Calculations with LDA in VASP gave the electron affinity, ionisation energy and band gap of 6 films with (101) faces, which are collected in the table. The crystal structures had been relaxed beforehand with a different method, PBEsol.

| crystal | crystal structure | film | electron affinity (eV) | ionisation energy (eV) | band gap (eV) |
|---|---|---|---|---|---|
| ZrO2(101) | P4_2/nmc | 11.8 Å | 3.6 | 7.1 | 3.6 |
| TiO2(101) | P4_2/mnm | 7.4 Å | 5.0 | 6.8 | 1.8 |
| TeO2(101) | P4_12_12 | 8.1 Å | 4.0 | 6.3 | 2.3 |
| GaTlTe2(101) | I4/mcm | 7.9 Å | 4.2 | 5.0 | 0.8 |
| Bi2SeO2(101) | I4/mmm | 11.1 Å | 3.6 | 4.8 | 1.3 |
| SrCu2S2(101) | I4/mmm | 10.7 Å | 4.1 | 4.7 | 0.6 |

- Among these crystals the band gap is largest for ZrO2(101) (3.6 eV) and smallest for SrCu2S2(101) (0.6 eV).
- As a tendency, the crystals whose band gap is larger also show a higher ionisation energy.
- An exception is found in TeO2(101) and TiO2(101): the band gap of TeO2(101) is larger (2.3 eV against 1.8 eV), but its ionisation energy of 6.3 eV is lower than the 6.8 eV of TiO2(101).